Here are Fermi velocity and formation energy for 8 crystals of space group I4/mmm that contain gold. All values come from PBEsol calculations run in Quantum ESPRESSO 7.5.

| crystal | mean Fermi velocity (×10⁵ m/s) | formation energy (eV/atom) |
|---|---|---|
| TiAu2 | 2.1 | −0.4848 |
| Ni2Au | 2.5 | 0.1167 |
| ScAu2 | 5.8 | −0.8494 |
| MnAu2 | 8.1 | −0.0763 |
| Cu2Au | 10.3 | −0.0246 |
| InAu2 | 11.1 | −0.1600 |
| AlAu2 | 11.5 | −0.3523 |
| Ga3Au | 12.6 | −0.0356 |

The Fermi velocity of Ga3Au is highest in the table at 12.6 ×10⁵ m/s, while that of TiAu2 is lowest at 2.1 ×10⁵ m/s. Knowing the Fermi velocity here doesn't tell you much about the formation energy.